Point defects in crystals that contain platinum: substitution energy and density of states near the Fermi level

The table lists substitution energy and density of states near the Fermi level for 10 point defects in crystals that contain platinum, calculated with PBEsol in VASP.

```
crystal     crystal structure                                                              defect  substitution energy (eV)  DOS within 0.4 eV of the Fermi level (states/eV per atom)
PtRu                     R-3m  Pd-doped, +1% biaxial strain in the (0001) plane, cell of 32 atoms                      -0.3                                                      1.280
Pt2TeSe2S                  Cm                                           P-doped, cell of 36 atoms                       0.1                                                      0.274
PtBiSb                     R3                                          Si-doped, cell of 24 atoms                       0.3                                                      0.314
Al3NiPt                  P3m1                                          Ir-doped, cell of 30 atoms                       0.4                                                      0.251
PdPtSi2                P2_1/m   In-doped, −3% biaxial strain in the (010) plane, cell of 32 atoms                       0.7                                                      0.219
Nb3Pt                   Pm-3n                                          Au-doped, cell of 32 atoms                       1.2                                                      1.055
Pt4Si3Ge                   Pm                                          Sb-doped, cell of 32 atoms                       1.3                                                      0.270
Mg3AlPt2                Fd-3m                                          Cu-doped, cell of 24 atoms                       1.8                                                      0.365
Al4CuPt                  I422                                          Ag-doped, cell of 24 atoms                       2.3                                                      0.360
Pd2Pt2SiGe                 Cm                                          Ni-doped, cell of 36 atoms                       2.5                                                      0.397
```

- The density of states near the Fermi level is highest for Pd-doped PtRu, at 1.280 states/eV per atom, and lowest for In-doped PdPtSi2, at 0.219 states/eV per atom.
- Sorting by density of states near the Fermi level leaves the substitution energy without a clear pattern.
- P-doped Pt2TeSe2S and Sb-doped Pt4Si3Ge have nearly the same density of states near the Fermi level (0.274 states/eV per atom and 0.270 states/eV per atom) but clearly different substitution energies (0.1 eV and 1.3 eV).